So far I have finished 8 crystals that contain platinum. The table shows their density and volume per atom, all calculated with PET-OMat-S in UPET 0.3.1.

| crystal | structure | density (g/cm³) | volume per atom (Å³) |
|---|---|---|---|
| Ni4PdPt2 | R3m | 13.2 | 13.110 |
| Al4NiPtRu2 | P4/mmm | 8.7 | 13.481 |
| FeCo3Ni3Pt | C2/m | 10.7 | 11.660 |
| PtSi | CsCl type | 12.7 | 14.536 |
| Li2Pt3 | R-3m | 13.9 | 14.280 |
| Al4CuPt | Cmme | 6.4 | 15.792 |
| VPdPt | Pmmn | 13.4 | 14.582 |
| TiPt | P4/mmm | 12.7 | 15.891 |

- TiPt comes out with the largest volume per atom in the table, 15.891 Å³, while the smallest volume per atom, 11.660 Å³, belongs to FeCo3Ni3Pt.
- In this table, the density and the volume per atom show no clear connection.
- For the densities I use the relation density = 1.6605 × (mean atomic mass in u) / (volume per atom in Å³), which gives g/cm³.